The table below collects the maximum zone-centre phonon frequency without LO shift, minimum optical phonon frequency, mean nearest-neighbour distance and density of 12 crystals of space group P-4m2 that contain carbon, all of which were calculated at the PET-OMat-S level with UPET.

| crystal | max. phonon at Γ, no LO shift (cm⁻¹) | min. optical phonon at Γ (cm⁻¹) | mean nearest-neighbour distance (Å) | density (g/cm³) |
|---|---|---|---|---|
| GePb2C | 415.02 | 60 | 2.4910 | 7.95 |
| Pb3C | 434.78 | 25 | 2.5802 | 9.20 |
| GePb4C3 | 467.89 | 40 | 2.4011 | 8.68 |
| La3Sc3Tl2C2 | 494.81 | -231 | 2.5983 | 6.87 |
| Sr3Zr3In2C2 | 539.23 | -307 | 2.6020 | 5.44 |
| V3C2F | 553.31 | 108 | 2.1266 | 4.94 |
| La3V3Tl2C2 | 583.12 | -63 | 2.4642 | 7.70 |
| Sr3Hf3In2C2 | 587.89 | -300 | 2.5808 | 7.40 |
| Hf3Al2Pb3C2 | 591.35 | -76 | 2.4874 | 9.02 |
| Cd2Co3Ni3C2 | 630.29 | 91 | 2.0776 | 8.80 |
| Sc2Cu3Ru3C2 | 652.80 | 53 | 2.1579 | 7.71 |
| Li2Co3Ni3C2 | 733.53 | 104 | 2.0127 | 6.28 |

Of the crystals in the table, Pb3C has the highest density, at 9.20 g/cm³, while V3C2F has the lowest, at 4.94 g/cm³. The maximum zone-centre phonon frequencies without LO shift do not follow the densities in any recognisable way across these crystals. The 4 crystals that contain lead have a mean density of 8.71 g/cm³, compared with 6.89 g/cm³ for the remainder. A similar density does not guarantee a similar maximum zone-centre phonon frequency without LO shift: GePb4C3 and Cd2Co3Ni3C2, with 8.68 g/cm³ and 8.80 g/cm³, have maximum zone-centre phonon frequencies without LO shift of 467.89 cm⁻¹ and 630.29 cm⁻¹. In the table of phonon frequencies, negative values denote imaginary frequencies, and their presence indicates that the structure is not stable in this form.